## On the substitution energy and distance to the site's neighbours of magnesium-doped crystals

The table below lists the substitution energy and distance to the site's neighbours of 12 magnesium-doped crystals, as calculated with PET-OMAD-S in UPET.

| crystal | crystal structure | defect | substitution energy (eV) | mean distance to neighbours (Å) |
|---|---|---|---|---|
| LiGeBO4 | I-4 | Mg-doped, −1.2% biaxial strain in the (001) plane, cell of 56 atoms | -0.28 | 1.9823 |
| LiZnN | half-Heusler | Mg-doped, cell of 48 atoms | 0.60 | 2.0969 |
| NaLiTa2O6 | R3 | Mg-doped, cell of 40 atoms | -0.75 | 2.1569 |
| Al4Ga3As7 | R3m | Mg-doped, cell of 42 atoms | 0.31 | 2.5577 |
| GaAlAs2 | R3m | Mg-doped, cell of 28 atoms | 0.49 | 2.5613 |
| Li2CuP | P6_3/mmc | Mg-doped, cell of 32 atoms | 0.51 | 2.6871 |
| In2SbAs | P-4m2 | Mg-doped, cell of 32 atoms | -0.14 | 2.6928 |
| Ti3Co2NiSi3 | Amm2 | Mg-doped, cell of 36 atoms | 1.61 | 2.8183 |
| Sc4Ir7Si6 | Im-3m | Mg-doped, cell of 34 atoms | 1.80 | 2.8255 |
| In2Ag9Sn | P2/m | Mg-doped, cell of 24 atoms | -0.50 | 2.9552 |
| SrGa2CdPd | Cmme | Mg-doped, cell of 30 atoms | 0.01 | 2.9650 |
| SnSb | rock salt | Mg-doped, cell of 32 atoms | -0.18 | 3.0166 |

The values did not reveal any clear connection between the substitution energy and the distance to the site's neighbours. The largest distance to the site's neighbours in the table was that of Mg-doped SnSb (3.0166 Å), and the smallest was that of Mg-doped LiGeBO4 (1.9823 Å). For the 4 crystals in the table that contain lithium, the distance to the site's neighbours averaged 2.2308 Å. The remaining crystals averaged 2.7990 Å.

The defects considered here were neutral. Their energies were calculated for atoms exchanged with the pure elements.